Below are 17 crystals of space group R3. For each, mean nearest-neighbour distance, Poisson's ratio, Young's modulus and Debye temperature were calculated with PBEsol, using the unnamed code.

```
crystal	mean nearest-neighbour distance (Å)	Poisson's ratio	Young's modulus (GPa)	elastic Debye temperature (K)
Hg6Se5S	2.605	0.375	39	146.46
Ru4Te5Se3	2.556	0.239	217	382.30
Mg6Se5S	2.520	0.361	41	249.80
Zn6Se5S	2.390	0.310	76	281.66
LuY3O6	2.203	0.307	174	446.17
ScFeBi2O6	2.055	0.327	114	331.96
HfZn2SnO6	2.032	0.378	121	358.64
TaNbAg2O6	2.017	0.391	113	328.88
YScGa2O6	2.009	0.321	193	544.84
MgZn3Cd2O6	1.996	0.383	84	328.71
AlIn3O6	1.996	0.311	202	498.13
LaScAlGaO6	1.981	0.284	231	592.11
GeSb2O6	1.980	0.291	88	342.24
Sc2AlGaO6	1.956	0.300	246	696.89
Ti2ZnCdO6	1.921	0.360	144	464.34
Li7NbO6	1.919	0.250	147	689.62
MgHfAl2O6	1.908	0.268	260	640.01
```

The mean nearest-neighbour distance is largest for Hg6Se5S (2.605 Å) and smallest for MgHfAl2O6 (1.908 Å). Where the Debye temperature is higher, the mean nearest-neighbour distance is mostly smaller. LuY3O6 does not follow this. Its Debye temperature is higher than that of MgZn3Cd2O6, 446.17 K against 328.71 K. Yet its mean nearest-neighbour distance is larger: 2.203 Å against 1.996 Å.